## Mean nearest-neighbour distance and density of states near the Fermi level across films that contain niobium

The numbers below are calculated, not measured. They give mean nearest-neighbour distance and density of states near the Fermi level for 10 films that contain niobium, from PBEsol runs in GPAW 26.7.0.

\begin{tabular}{lrrrr}
\hline
crystal & crystal structure & film & mean nearest-neighbour distance (Å) & DOS within 0.2 eV of the Fermi level (states/eV per atom) \\
\hline
TaNbN(11-20) & P3m1 & 7.7 Å & 2.08 & 0.6 \\
NbAl3(100) & I4/mmm & 3.8 Å & 2.64 & 1.0 \\
TaNb(100) & – & 10 Å, Nb at the surface & 2.76 & 0.9 \\
Ta2NbSi3Ge3(001) & C2 & 20.0 Å & 2.58 & 0.5 \\
TiTa3Nb2(010) & – & 14 Å, Ti at the surface & 2.76 & 1.5 \\
Nb5Mn3Fe2(010) & – & 11 Å, Fe at the surface & 2.53 & 1.0 \\
TaNbC2(010) & C2/m & 4.7 Å & 2.16 & 0.6 \\
Ta5Nb9W6(110) & – & 12 Å, W at the surface & 2.71 & 1.2 \\
Ta5NbC6(100) & C2/m & 14.2 Å & 2.18 & 0.4 \\
Nb2WB6(11-20) & – & 9 Å, W at the surface & 1.98 & 0.4 \\
\hline
\end{tabular}

Mean nearest-neighbour distance and density of states near the Fermi level tend to go together. Where the mean nearest-neighbour distance is larger, the density of states near the Fermi level is usually higher too. TaNbN(11-20) and Ta5NbC6(100) are a counterexample. With 2.18 Å against 2.08 Å, Ta5NbC6(100) has the larger mean nearest-neighbour distance. But its density of states near the Fermi level is lower: 0.4 states/eV per atom, against 0.6 states/eV per atom for TaNbN(11-20).